Using PBEsol in the unnamed plane-wave code, we calculate the volume per atom, maximum zone-centre phonon frequency without LO shift and density for each of 13 crystals that contain zirconium. The table shows the values.

```json
[
  {"crystal": "ZrHf2TiO8", "structure": "C222", "volume per atom (Å³)": 13.333, "max. phonon at Γ, no LO shift (cm⁻¹)": 823.1, "density (g/cm³)": 6.477},
  {"crystal": "ZrTaCu2", "structure": "P-6m2", "volume per atom (Å³)": 15.798, "max. phonon at Γ, no LO shift (cm⁻¹)": 210.8, "density (g/cm³)": 10.492},
  {"crystal": "ZrNbMo2N4", "structure": "P2/m", "volume per atom (Å³)": 10.495, "max. phonon at Γ, no LO shift (cm⁻¹)": 608.0, "density (g/cm³)": 8.545},
  {"crystal": "ZrTiSn2", "structure": "Pmn2_1", "volume per atom (Å³)": 21.030, "max. phonon at Γ, no LO shift (cm⁻¹)": 246.9, "density (g/cm³)": 7.432},
  {"crystal": "Sr2ZrNbO6", "structure": "P4/mmm", "volume per atom (Å³)": 13.529, "max. phonon at Γ, no LO shift (cm⁻¹)": 721.6, "density (g/cm³)": 5.589},
  {"crystal": "Zr3MoN4", "structure": "P-6m2", "volume per atom (Å³)": 11.228, "max. phonon at Γ, no LO shift (cm⁻¹)": 615.7, "density (g/cm³)": 7.869},
  {"crystal": "ZrSi2N4", "structure": "R3m", "volume per atom (Å³)": 10.369, "max. phonon at Γ, no LO shift (cm⁻¹)": 917.5, "density (g/cm³)": 4.654},
  {"crystal": "ZrNbMo2", "structure": "P2/m", "volume per atom (Å³)": 17.054, "max. phonon at Γ, no LO shift (cm⁻¹)": 245.0, "density (g/cm³)": 9.154},
  {"crystal": "Zr3NbN4", "structure": "Cmmm", "volume per atom (Å³)": 11.444, "max. phonon at Γ, no LO shift (cm⁻¹)": 540.9, "density (g/cm³)": 7.665},
  {"crystal": "ZrS", "structure": "rock salt", "volume per atom (Å³)": 17.230, "max. phonon at Γ, no LO shift (cm⁻¹)": 259.4, "density (g/cm³)": 5.941},
  {"crystal": "ZrTiGe2O8", "structure": "Immm", "volume per atom (Å³)": 10.527, "max. phonon at Γ, no LO shift (cm⁻¹)": 805.5, "density (g/cm³)": 5.420},
  {"crystal": "ZrHfTiN3", "structure": "I4mm", "volume per atom (Å³)": 10.965, "max. phonon at Γ, no LO shift (cm⁻¹)": 626.3, "density (g/cm³)": 9.077},
  {"crystal": "Zr3Ag", "structure": "Cu3Au type", "volume per atom (Å³)": 20.482, "max. phonon at Γ, no LO shift (cm⁻¹)": 198.0, "density (g/cm³)": 7.733}
]
```

ZrSi2N4 gives the smallest volume per atom we find in this table, 10.369 Å³, while ZrTiSn2 gives the largest volume per atom, 21.030 Å³. We see volume per atom and maximum zone-centre phonon frequency without LO shift move in opposite directions in most rows: a crystal with a larger volume per atom usually has a lower maximum zone-centre phonon frequency without LO shift. ZrHf2TiO8 and ZrNbMo2N4 go against this tendency. The volume per atom of ZrHf2TiO8 is larger (13.333 Å³ against 10.495 Å³), yet its maximum zone-centre phonon frequency without LO shift is higher (823.1 cm⁻¹ against 608.0 cm⁻¹). A close match in volume per atom (10.495 Å³ for ZrNbMo2N4, 10.369 Å³ for ZrSi2N4) does not carry over to the maximum zone-centre phonon frequency without LO shift, which is 608.0 cm⁻¹ for ZrNbMo2N4 and 917.5 cm⁻¹ for ZrSi2N4. The 5 crystals that contain nitrogen have a mean volume per atom of 10.900 Å³, the others one of 16.123 Å³.